## Calculated density, formation energy and volume per atom for crystals of two elements

The table lists density, formation energy and volume per atom for 14 crystals of two elements. All values were calculated with r2SCAN+rVV10 in the unnamed plane-wave code.

```
crystal,density (g/cm³),formation energy (eV/atom),volume per atom (Å³)
TaCu5 (C2/m),11.03,0.11,12.507
Cu7Au (Fm-3m),10.96,0.01,12.155
Ni2Cu7 (P-31m),9.41,0.02,11.019
PbO (P4/nmm),9.35,-1.28,19.831
SnC (WC type),7.60,1.59,14.272
ZrCu (Cmcm),7.46,-0.14,17.214
ZrC (WC type),6.34,-0.31,13.511
ZrO2 (P4_2/nmc),6.09,-3.79,11.195
GeSn2 (I-4m2),5.63,0.04,30.502
InGe (zinc blende),5.44,0.28,28.620
ZrO2 (rutile),5.33,-3.73,12.785
ZnS (P6_222),4.61,-0.86,17.544
BN (zinc blende),3.51,-1.39,5.865
SiC2 (P3m1),3.25,0.21,8.866
```

The density and the formation energy show no clear relation in this table.